The table below lists the mean nearest-neighbour distance and surface energy of 9 films with (100) faces, which I calculated with PET-OMAD-S in UPET.

```
crystal        crystal structure    film  mean nearest-neighbour distance (Å)  surface energy (J/m²)
InAlN2(100)               Pna2_1  11.5 Å                               1.9121                  1.723
AlCu3(100)                  Pmmn   4.2 Å                               2.5545                  1.497
Bi2SeO2(100)              I4/mmm   3.9 Å                               2.2641                  0.434
Pb2SeS(100)               P4/nmm   6.4 Å                               2.7043                  0.550
ZrSiS(100)                P4/nmm   7.0 Å                               2.5143                  1.698
YSc2InN4(100)             I4/mmm   9.3 Å                               2.2182                  0.993
MgPb(100)                   C2/m   5.5 Å                               3.1162                  0.382
Ba2HfSe4(100)             I4/mmm   5.1 Å                               2.7399                  0.307
ZrSiSe(100)               P4/nmm   7.2 Å                               2.6143                  1.641
```

As a rule in this table, a larger mean nearest-neighbour distance goes together with a lower surface energy. An exception is ZrSiSe(100): its mean nearest-neighbour distance is larger than that of Bi2SeO2(100) (2.6143 Å against 2.2641 Å), yet its surface energy is higher (1.641 J/m² against 0.434 J/m²). The mean nearest-neighbour distance ranges from 1.9121 Å for InAlN2(100) to 3.1162 Å for MgPb(100).